The table lists the bulk modulus, maximum zone-centre phonon frequency without LO shift and density of 16 crystals that contain antimony, calculated with PET-OMAD-S in UPET.

```
crystal      structure  bulk modulus (GPa)  max. phonon at Γ, no LO shift (cm⁻¹)  density (g/cm³)
In6BiSb5         P-4m2               44.33                                 179.1            5.943
GaIn3Sb3As        Pmm2               44.45                                 204.7            5.643
KZnSb         P6_3/mmc               27.44                                 207.2            4.115
GaIn2SbAs2       I-4m2               49.47                                 226.6            5.584
Sr3SbN           Pm-3m               50.34                                 244.6            4.901
AlIn4Sb3As2        R3m               46.31                                 311.2            5.383
Ga2In4Sb5P        P3m1               45.28                                 319.1            5.542
Mg3SbP            Pmm2               43.50                                 321.0            2.999
AlGa3Sb4         P-4m2               48.22                                 326.2            5.236
CaZn2SbN          Pmmm               74.19                                 335.0            5.857
Ga8SbAs6P         Pmm2               62.65                                 335.3            5.229
Ga3InSbP3         Pmm2               66.60                                 342.2            4.814
Al3Ga2SbAs4        R3m               60.12                                 364.5            4.438
Ga4SbP2N         P-4m2               84.77                                 444.7            5.137
GaIn4BSb6           Cm               47.93                                 476.7            5.804
TaSbO5            Cmmm              131.38                                1019.0            4.890
```

- The bulk modulus spans from 27.44 GPa for KZnSb to 131.38 GPa for TaSbO5.
- In most cases, the maximum zone-centre phonon frequency without LO shift is higher where the bulk modulus is higher.
- Compared with GaIn4BSb6, CaZn2SbN has a higher bulk modulus, 74.19 GPa against 47.93 GPa, and nevertheless a lower maximum zone-centre phonon frequency without LO shift, 335.0 cm⁻¹ against 476.7 cm⁻¹.